Table of surface energy and minimum direct gap for films that contain strontium

Using GPAW at the r2SCAN level, we calculated the surface energy and minimum direct gap of 6 films that contain strontium. The results are tabulated below.

```
crystal         crystal structure    film  surface energy (J/m²)  minimum direct gap (eV)
SrB6(311)                   Pm-3m   5.0 Å                   2.35                      0.3
SrGaSiH(11-20)               P3m1   6.3 Å                   0.93                      0.7
SrSe(110)               rock salt  13.2 Å                   0.81                      2.4
SrAlSnH(11-20)               P3m1   4.5 Å                   0.77                      1.1
SrF2(110)                fluorite  16.3 Å                   0.65                      6.3
Sr2SeS(110)                P4/mmm  12.4 Å                   0.42                      2.9
```

The highest surface energy in the table belongs to SrB6(311), at 2.35 J/m², and the lowest to Sr2SeS(110), at 0.42 J/m². The surface energy and the minimum direct gap broadly move in opposite directions: crystals with a higher surface energy mostly show a smaller minimum direct gap. The tendency does not hold for SrSe(110) and SrAlSnH(11-20). The surface energy is 0.81 J/m² for SrSe(110) and 0.77 J/m² for SrAlSnH(11-20), while the minimum direct gap is 2.4 eV and 1.1 eV respectively, so the minimum direct gap of SrSe(110) is larger.